We collect here the mean nearest-neighbour distance, formation energy and density of 15 crystals that contain cobalt. PBE calculations in GPAW provide every value.

```
crystal            mean nearest-neighbour distance (Å)  formation energy (eV/atom)  density (g/cm³)
Co6RuW (P-6m2)                                    2.50                      0.0265            11.51
MnCoSn4 (I422)                                    2.77                     -0.0001             8.43
GaCo2Sn (P4/mmm)                                  2.59                     -0.0185             9.15
MnCo (CsCl type)                                  2.47                     -0.0220             8.10
MnFeCo3Ni3 (P4mm)                                 2.50                     -0.0276             8.55
AlCoCu2 (P2/m)                                    2.48                     -0.1421             7.34
MnAlCoCu (P4mm)                                   2.52                     -0.1616             6.73
Ga3Co (P4_2/mnm)                                  2.38                     -0.2678             6.97
CoNiGe2 (Pmc2_1)                                  2.34                     -0.2761             8.09
CoPdRuSi6 (I4mm)                                  2.39                     -0.3136             5.43
YCo6Ge6 (P6/mmm)                                  2.47                     -0.3384             8.24
Co4Si3Ge (Pm)                                     2.30                     -0.4220             6.73
CoPd2PtSi4 (Pm)                                   2.38                     -0.5628             8.39
HfCo3B2 (P6/mmm)                                  2.19                     -0.5766            10.14
HfNbCo4Si4 (Cmmm)                                 2.36                     -0.6412             7.81
```

On the whole, the mean nearest-neighbour distance grows with the formation energy: where the formation energy is higher, the mean nearest-neighbour distance is mostly larger too. Compare MnCo with MnAlCoCu: the formation energy of MnCo, -0.0220 eV/atom, exceeds that of MnAlCoCu, -0.1616 eV/atom, yet the mean nearest-neighbour distance of MnCo, 2.47 Å, is smaller than the 2.52 Å of MnAlCoCu. At the top of the range in formation energy stands Co6RuW with 0.0265 eV/atom. At the bottom stands HfNbCo4Si4 with -0.6412 eV/atom.

PBE usually gives volumes slightly larger than measured, and so densities slightly too low.